Computed effective electron mass, density and mean nearest-neighbour distance of crystals of space group Pm

Here 15 crystals of space group Pm appear with their effective electron mass, density and mean nearest-neighbour distance, each computed with PBE using VASP 6.6.1. With PBE, volumes usually turn out slightly larger than measured, so the densities fall slightly short. The calculations do not establish that all of these crystals can be made. Some of them are purely theoretical.

```
crystal      electron mass (mₑ)  density (g/cm³)  mean nearest-neighbour distance (Å)
ZnCdTeSe                  0.065            5.399                                 2.60
MgZnCdHgSe4               0.071            5.399                                 2.57
Al5GaSb4As2               0.075            4.183                                 2.56
MgZn2CdTe4                0.096            4.997                                 2.71
Mg3Zn5Te8                 0.129            4.488                                 2.70
Cu5AgI6                   0.153            5.601                                 2.65
Al3GaP2N2                 0.230            3.284                                 2.05
Hf2Ge3SnN8                0.259            6.438                                 1.92
Al2GaN3                   0.263            4.164                                 1.91
Si2Ge3PbN8                0.324            5.509                                 1.82
Al3InO6                   0.330            4.355                                 1.85
Al3In2B3N8                0.349            4.721                                 1.71
YGaH2O4                   0.388            4.675                                 1.44
YScAlInN4                 0.401            5.500                                 2.11
Nb3AlGa2N8                1.005            4.672                                 1.93
```

Sorting by the mean nearest-neighbour distance leaves the density without any clear pattern. Averaged over the 5 crystals that contain gallium, the density is 4.196 g/cm³. The remaining crystals average 5.241 g/cm³.

The density ranges from 3.284 g/cm³ for Al3GaP2N2 to 6.438 g/cm³ for Hf2Ge3SnN8. Compare Hf2Ge3SnN8 and Al2GaN3: similar mean nearest-neighbour distances (1.92 Å, 1.91 Å), clearly different densities (6.438 g/cm³, 4.164 g/cm³).